Computed minimum direct gaps for crystals of space group P3m1

The minimum direct gaps of the 7 crystals of space group P3m1 in the following table are calculated values, obtained with LDA as implemented in FLEUR. The calculations start from structures that had already been relaxed with HSE06. The mean atomic mass is fixed by the formula of each crystal and is therefore not a calculated quantity.

| crystal | minimum direct gap (eV) | mean atomic mass (u) |
|---|---|---|
| AlAgS2 | 1.671 | 50 |
| AgGaS2 | 0.974 | 60 |
| SiC | 2.815 | 20 |
| MgCdS2 | 1.710 | 50 |
| ScAgS2 | 1.673 | 54 |
| GaAlSb2 | 0.149 | 85 |
| GaAlP2 | 1.410 | 40 |

At one end of the range stands SiC, whose minimum direct gap of 2.815 eV is the largest in the table, and at the other end GaAlSb2, with 0.149 eV. The minimum direct gap and the mean atomic mass tend to move in opposite directions: where the minimum direct gap is larger, the mean atomic mass is mostly lower. The tendency does not hold for every pair. ScAgS2 has the larger minimum direct gap (1.673 eV against 1.410 eV for GaAlP2), yet its mean atomic mass of 54 u is higher than that of GaAlP2, at 40 u.